Here are 14 cobalt-doped crystals, each with its distance to the site's neighbours and change in volume per atom. None of these numbers is measured. They come from PBEsol calculations that I ran in GPAW.

<table>
<tr><th>crystal</th><th>crystal structure</th><th>defect</th><th>mean distance to neighbours (Å)</th><th>change in volume (%)</th></tr>
<tr><td>Si5Sn</td><td>P3m1</td><td>Co-doped, cell of 24 atoms</td><td>2.191</td><td>−2.50</td></tr>
<tr><td>NaCuSe</td><td>P4/nmm</td><td>Co-doped, cell of 24 atoms</td><td>2.471</td><td>−0.18</td></tr>
<tr><td>ZrPtGe</td><td>half-Heusler</td><td>Co-doped, cell of 24 atoms</td><td>2.540</td><td>−1.69</td></tr>
<tr><td>Ge</td><td>P6_3/mmc</td><td>Co-doped, cell of 48 atoms</td><td>2.253</td><td>−1.44</td></tr>
<tr><td>TaCu3S4</td><td>P-43m</td><td>Co-doped, cell of 32 atoms</td><td>2.256</td><td>−0.63</td></tr>
<tr><td>MnCuAs</td><td>P4/nmm</td><td>Co-doped, cell of 24 atoms</td><td>2.475</td><td>−1.11</td></tr>
<tr><td>Ga5Pd</td><td>I4/mcm</td><td>Co-doped, cell of 24 atoms</td><td>2.546</td><td>−2.23</td></tr>
<tr><td>NaF</td><td>rock salt</td><td>Co-doped, cell of 32 atoms</td><td>2.253</td><td>−1.10</td></tr>
<tr><td>Si4Ge3C</td><td>R3m</td><td>Co-doped, cell of 32 atoms</td><td>1.790</td><td>−2.42</td></tr>
<tr><td>LiGa2Pd</td><td>Heusler</td><td>Co-doped, cell of 32 atoms</td><td>2.520</td><td>−1.61</td></tr>
<tr><td>GaCuSe2</td><td>I-42d</td><td>Co-doped, cell of 32 atoms</td><td>2.327</td><td>−0.02</td></tr>
<tr><td>Si6Ge5Sn</td><td>P3m1</td><td>Co-doped, cell of 36 atoms</td><td>2.252</td><td>−1.01</td></tr>
<tr><td>Ru4SiGe3</td><td>R3</td><td>Co-doped, cell of 32 atoms</td><td>2.715</td><td>−0.77</td></tr>
<tr><td>YPtBi</td><td>half-Heusler</td><td>Co-doped, cell of 24 atoms</td><td>2.789</td><td>−1.33</td></tr>
</table>

Knowing the distance to the site's neighbours of a crystal in this table does not help much in guessing its change in volume per atom.